We computed the shear modulus, elastic constant C33, elastic constant C44 and mean nearest-neighbour distance of 14 crystals that contain bismuth at the PET-OMAD-S level in UPET, and the table gathers the values.

```
crystal      structure  shear modulus (GPa)  C33 (GPa)  C44 (GPa)  mean nearest-neighbour distance (Å)
GaAuBi2         P4/mmm                    8      75.40         13                               3.1572
CaMg2BiAs         P3m1                   27      63.19         32                               2.8162
Ca2Mg4Bi3Sb       P3m1                   25      61.33         27                               2.9656
AlHgBiTe4          I-4                    6      26.71          3                               2.7316
Rb2AgBiBr6      P4/mmm                    6      29.56          1                               2.9435
In2Bi3Sb         P-6m2                    6      70.39         21                               3.1221
CaSnBi2         P4/mmm                   14      55.05         19                               3.4050
TlBiS2            R-3m                   22      57.88         29                               2.9026
MgHfBi2           R-3m                   22      79.36         32                               2.9800
GaBi          wurtzite                   17      75.44         14                               2.7371
AlGa2Bi3         P-3m1                    4      82.57          9                               2.9735
Ca6Bi3Br2Cl       P31m                    7      44.84          3                               2.9403
Pd2PtBi3          R-3c                   28     153.15         37                               2.8124
Ga2InBi3          P3m1                   15      68.27         13                               2.7682
```

The elastic constant C44 ranges from 1 GPa for Rb2AgBiBr6 to 37 GPa for Pd2PtBi3. Broadly, where the shear modulus is higher, the elastic constant C44 is higher too.

One exception is given by Ga2InBi3 and In2Bi3Sb: the shear modulus is higher for Ga2InBi3 (15 GPa) than for In2Bi3Sb (6 GPa), while the elastic constant C44 is lower for Ga2InBi3 (13 GPa) than for In2Bi3Sb (21 GPa). Of the crystals listed, 3 contain magnesium. Their elastic constant C44 averages 30 GPa, against 15 GPa for the remaining ones.